This data set lists the density and formation energy of 11 crystals that contain iridium, all calculated with r2SCAN+rVV10 in the unnamed plane-wave code.

```
crystal    structure  density (g/cm³)  formation energy (eV/atom)
LaIr3Si2      P6/mmm           12.818                       -1.00
Ti5Ir3        P4/mmm           11.279                       -0.81
Al2CoIr      Heusler           10.221                       -0.79
TiAlCuIr       F-43m            9.940                       -0.71
Ta2Al3Ir    P6_3/mmc           11.598                       -0.64
Al2CuIr      Heusler            9.724                       -0.62
LiCoIrSi       F-43m           10.830                       -0.53
CoIr2Si6        Immm            7.966                       -0.48
Ir3RuSi8        C2/m            8.283                       -0.44
Cr3Co3Ir2      P-6m2           13.003                        0.14
Mn3Cr3Ir2      P-6m2           12.518                        0.20
```

In this table, the density and the formation energy show no clear relation to each other. The formation energy ranges from -1.00 eV/atom for LaIr3Si2 up to 0.20 eV/atom for Mn3Cr3Ir2. LaIr3Si2 and Cr3Co3Ir2 have nearly the same density, 12.818 g/cm³ and 13.003 g/cm³, but clearly different formation energies, -1.00 eV/atom and 0.14 eV/atom.